Calculated values of density and volume per atom for crystals that contain oxygen

For 9 crystals that contain oxygen I calculated the density and volume per atom with PBE, running the calculations in VASP. The results are in the table that follows. The column for mean atomic mass needs no calculation. It follows from the formula of each crystal.

```
crystal,structure,mean atomic mass (u),density (g/cm³),volume per atom (Å³)
Ba2TiO4,F-43m,55,4.1,22.2
PrScO,P6/mmm,67,5.6,20.1
GaInO,R3m,67,5.8,19.0
BaTiO3,Cmmm,47,5.9,13.1
Y3NbO2,P4/mmm,65,6.4,17.0
Zn3O,Cu3Au type,53,6.5,13.5
In7O,P-3m1,102,6.9,24.7
Bi3O,ReO3 type,161,8.7,30.8
Pb3O2,P-3m1,131,10.5,20.6
```

Crystals with a larger volume per atom mostly have a higher mean atomic mass as well. Ba2TiO4 and GaInO go against this: with 22.2 Å³ against 19.0 Å³, Ba2TiO4 has the larger volume per atom, while its mean atomic mass (55 u) is lower than that of GaInO (67 u). The volume per atom ranges from 13.1 Å³ for BaTiO3 to 30.8 Å³ for Bi3O.